# Mean nearest-neighbour distance, layer spacing and ionisation energy of sheets that contain nickel

The table below lists the mean nearest-neighbour distance, layer spacing and ionisation energy of 10 sheets that contain nickel, all calculated with rev-vdW-DF2 in VASP.

```
crystal       form  mean nearest-neighbour distance (Å)  layer spacing (Å)  ionisation energy (eV)
NiPbI4    2 layers                                 2.86               6.56                     5.8
NiI2      2 layers                                 2.72               6.55                     5.3
NiSnBr6   2 layers                                 2.55               6.19                     6.5
MnNi2Cl6  2 layers                                 2.40               5.79                     6.3
NiCl2     3 layers                                 2.38               5.71                     6.6
TiNiCl6   2 layers                                 2.35               5.75                     7.0
NiPtO4    2 layers                                 1.92               4.27                     7.5
NiO2      3 layers                                 1.88               4.36                     8.2
V2NiO6    2 layers                                 1.73               7.19                     6.5
NiPO3     2 layers                                 1.67               5.18                     7.3
```

The layer spacing ranges from 4.27 Å for NiPtO4 up to 7.19 Å for V2NiO6. Sort the crystals by layer spacing, and their ionisation energies mostly run the other way. Compare V2NiO6 with NiI2. The layer spacing is larger for V2NiO6, 7.19 Å against 6.55 Å, and still the ionisation energy of V2NiO6 is higher: 6.5 eV against 5.3 eV. On average, the layer spacing comes to 5.25 Å for the 4 crystals that contain oxygen and to 6.09 Å for the rest.